Below are calculated values for 9 point defects in crystals that contain zinc. The table gives the change in volume per atom and distance to the site's neighbours, computed with MACE-MPA-0 in MACE 0.3.16.

| crystal | crystal structure | defect | change in volume (%) | mean distance to neighbours (Å) |
|---|---|---|---|---|
| MgZnO2 | P3m1 | Al-doped, cell of 32 atoms | -0.1 | 1.815 |
| ZnSiN2 | Pna2_1 | Ge-doped, cell of 32 atoms | 1.4 | 1.864 |
| Mg3Zn3Se5O | R3 | Cu-doped, cell of 24 atoms | -1.2 | 1.982 |
| MgZnSn4O10 | Amm2 | 10% N | 0.6 | 2.124 |
| Cu2ZnSnS4 | I-42m | Be-doped, cell of 32 atoms | -2.2 | 2.172 |
| ZnSe | wurtzite | 8.33% Al, +2% biaxial strain in the (0001) plane | -0.5 | 2.460 |
| LiZnP | half-Heusler | 6.25% Ga | 0.0 | 2.467 |
| Y4MgZnSe8 | F-43m | S-doped, cell of 28 atoms | -0.9 | 2.697 |
| Cu2ZnSnSe4 | I-4 | Ge-doped, cell of 32 atoms | 3.3 | 2.743 |

Across these crystals, the distance to the site's neighbours says little about the change in volume per atom. Of the crystals in the table, 3 contain oxygen. They average 1.974 Å in distance to the site's neighbours. The remaining crystals average 2.401 Å.